# Crystals with the hcp structure: Fermi velocity, volume per atom, density of states near the Fermi level and lattice parameter c

For 9 crystals with the hcp structure, Fermi velocity, volume per atom, density of states near the Fermi level and lattice parameter c were computed. The method was WC, and the program was SIESTA. The table shows the results.

```
crystal	mean Fermi velocity (×10⁵ m/s)	volume per atom (Å³)	DOS within 0.2 eV of the Fermi level (states/eV per atom)	c (Å)
Sc	2.5	23.62	1.9	5.091
La	3.4	34.96	1.8	5.988
Fe	3.7	9.89	1.2	3.855
Ti	2.8	16.80	1.1	4.590
Pb	11.9	30.65	0.5	5.770
Li	8.0	20.30	0.5	5.014
In	13.9	25.97	0.5	5.332
Al	15.0	16.28	0.4	4.672
Cd	13.5	20.52	0.2	5.368
```

La has the largest volume per atom in the table, 34.96 Å³. The smallest volume per atom belongs to Fe, with 9.89 Å³. A larger volume per atom mostly goes with a larger lattice parameter c. Sc does not follow this. Its volume per atom is larger than that of Cd, 23.62 Å³ against 20.52 Å³. Yet its lattice parameter c is smaller: 5.091 Å against 5.368 Å.